Here I report calculated distance to the site's neighbours, density of states near the Fermi level and change in volume per atom for 16 point defects in crystals that contain aluminium. All values come from r2SCAN calculations carried out in the unnamed code.

| crystal | crystal structure | defect | mean distance to neighbours (Å) | DOS within 0.4 eV of the Fermi level (states/eV per atom) | change in volume (%) |
|---|---|---|---|---|---|
| Al3Cu | C2/m | 2.08% Ga | 2.7816 | 0.314 | −0.053 |
| AlRu | CsCl type | Mg-doped, cell of 64 atoms | 2.7172 | 0.697 | 0.669 |
| Al2Cu | I4/mcm | 3.12% Ni | 2.8528 | 0.328 | −0.948 |
| Al2CoAg | P4/mmm | Sn-doped, cell of 32 atoms | 2.5807 | 0.233 | 2.021 |
| AlPd | P2_13 | Ni-doped, cell of 32 atoms | 2.7412 | 0.268 | −0.947 |
| Y2AlSi2 | Immm | 10% Ga | 2.5583 | 0.438 | 0.638 |
| HfAl2 | P6_3/mmc | Ta-doped, cell of 36 atoms | 3.0848 | 0.310 | −0.831 |
| AlPt | P2_13 | Ir-doped, cell of 32 atoms | 2.5827 | 0.276 | −0.170 |
| Ti2AlN | P6_3/mmc | Si-doped, cell of 32 atoms | 2.8682 | 0.418 | −0.958 |
| Ti3Al2Ni3 | Pm | 16.7% Cu | 2.7990 | 0.882 | 1.337 |
| Al4RhRu3 | Im-3m | Cu-doped, cell of 32 atoms | 2.6139 | 0.600 | −0.167 |
| TiAlCu2 | Heusler | Sn-doped, cell of 32 atoms | 2.6936 | 0.444 | 1.551 |
| Al2Ni12BiSb | Fmm2 | Ga-doped, cell of 32 atoms | 2.5569 | 0.785 | 0.070 |
| Al5Cu3Ru2 | P4/mmm | Zn-doped, cell of 40 atoms | 2.7616 | 0.322 | 0.108 |
| AlCo2Si2 | P-3m1 | Pt-doped, cell of 30 atoms | 2.5637 | 0.274 | 2.295 |
| Ti5Al2C3 | R-3m | 11.1% N | 2.1164 | 0.329 | −0.644 |

The change in volume per atom does not follow the density of states near the Fermi level in any clear way here. Although the density of states near the Fermi level of Ir-doped AlPt (0.276 states/eV per atom) is close to that of Pt-doped AlCo2Si2 (0.274 states/eV per atom), their changes in volume per atom differ markedly, at −0.170 % and 2.295 %.